I calculated the Young's modulus and elastic constant C13 of 16 crystals that contain palladium with MACE-MPA-0, using MACE, and the values are collected below.

| crystal | structure | Young's modulus (GPa) | C13 (GPa) |
|---|---|---|---|
| Co4Pd | I4/mmm | 240 | 162.2 |
| CaGa2CdPd | P4/nmm | 44 | 50.1 |
| Ta8Pd | I4/mmm | 143 | 187.6 |
| Mn6PdIr | P-6m2 | 161 | -28.3 |
| PdPt3Sb8 | R-3 | 110 | 64.7 |
| Ni5Pd | P-3m1 | 194 | 114.6 |
| Pd6Si2Ge | P-6 | 133 | 142.4 |
| ZnCo3Ni3Pd | P4mm | 225 | 161.4 |
| FeCo2Pd2 | I4/mmm | 142 | 146.8 |
| NiPd2RuGe2 | P-6m2 | 65 | 119.0 |
| AuPdSn2 | P-31m | 59 | 54.3 |
| GaCo6PdN2 | P4/mmm | 199 | 170.4 |
| CoNi4Pd8Pt3 | R3m | 170 | 119.9 |
| LaAl3Pd2 | P6/mmm | 120 | 66.9 |
| Au3Pd3Sn2 | P-6m2 | 53 | 101.2 |
| Li2Pd3Se8S | R-3m | 26 | 28.0 |

Crystals with a higher elastic constant C13 mostly have a higher Young's modulus as well. An exception to this tendency: NiPd2RuGe2 has an elastic constant C13 of 119.0 GPa, above the -28.3 GPa of Mn6PdIr, but its Young's modulus (65 GPa) is lower than that of Mn6PdIr (161 GPa).